The table below lists formation energy, effective electron mass and minimum direct gap for 12 crystals that contain indium, all calculated at the r2SCAN level with VASP 6.6.1.

| crystal | structure | formation energy (eV/atom) | electron mass (mₑ) | minimum direct gap (eV) |
|---|---|---|---|---|
| In6P5N | P31m | −0.2833 | 0.06 | 0.35 |
| GaIn5As3P3 | P3m1 | −0.3681 | 0.05 | 0.37 |
| InBAsP | Pmn2_1 | −0.0873 | 0.35 | 0.50 |
| In4AsP3 | I-42m | −0.3743 | 0.06 | 0.79 |
| YGa3InN5 | Imm2 | −0.4199 | 0.37 | 1.28 |
| RbIn2AgBr8 | P-1 | −1.1711 | 0.41 | 1.28 |
| Ga2In3P5 | I-4m2 | −0.4027 | 0.10 | 1.33 |
| ZnIn2Se4 | I-4 | −0.7534 | 0.15 | 1.49 |
| AlGaIn2S6 | P1 | −0.8774 | 0.30 | 1.99 |
| GaIn3O6 | R3 | −1.8958 | 0.20 | 2.11 |
| K2GaInS4 | I-4 | −1.1628 | 0.37 | 2.74 |
| AlInO3 | R32 | −2.5181 | 0.29 | 3.54 |

For minimum direct gap, the range runs from 0.35 eV for In6P5N up to 3.54 eV for AlInO3. With some exceptions, the crystals whose minimum direct gap is larger show a lower formation energy.

For ZnIn2Se4 and RbIn2AgBr8, things go the other way: ZnIn2Se4 leads in minimum direct gap with 1.49 eV against 1.28 eV, but its formation energy is higher, at −0.7534 eV/atom compared with −1.1711 eV/atom. Averaged over the 5 crystals that contain phosphorus, the minimum direct gap is 0.67 eV, compared with 2.06 eV for all others.